# Computed values for crystals of space group R3m that contain tin: band gap and lattice parameter a

The table covers 9 crystals of space group R3m that contain tin. Its columns give the band gap and lattice parameter a, as calculated with TPSS in VASP. The mean atomic mass depends only on the formula. The calculations do not affect it.

```
crystal      band gap (eV)  mean atomic mass (u)  a (Å)
Si3Sn                 0.18                    51  4.058
Si6Ge7Sn              0.00                    57  4.011
SnC                   0.57                    65  3.594
SiGeSn2               0.00                    85  4.299
Cd2SnPb2S5            0.73                    92  4.070
RuSnAs2               0.00                    92  4.062
SiSn3                 0.00                    96  4.475
SnPbTeSe              0.22                   133  4.449
Cd2SnPb2Te5           0.00                   140  4.487
```

Among these crystals, the lattice parameter a is largest for Cd2SnPb2Te5 and smallest for SnC. The values are 4.487 Å and 3.594 Å. Crystals with a larger lattice parameter a mostly have a higher mean atomic mass as well. Si3Sn goes against this tendency when set beside SnC. Its lattice parameter a is larger (4.058 Å against 3.594 Å). Its mean atomic mass is lower (51 u against 65 u). The mean lattice parameter a is 4.335 Å for the 3 crystals that contain lead. It is 4.083 Å for the rest.

Some of these crystals exist only on paper. Calculations of this kind do not show which of them can be made.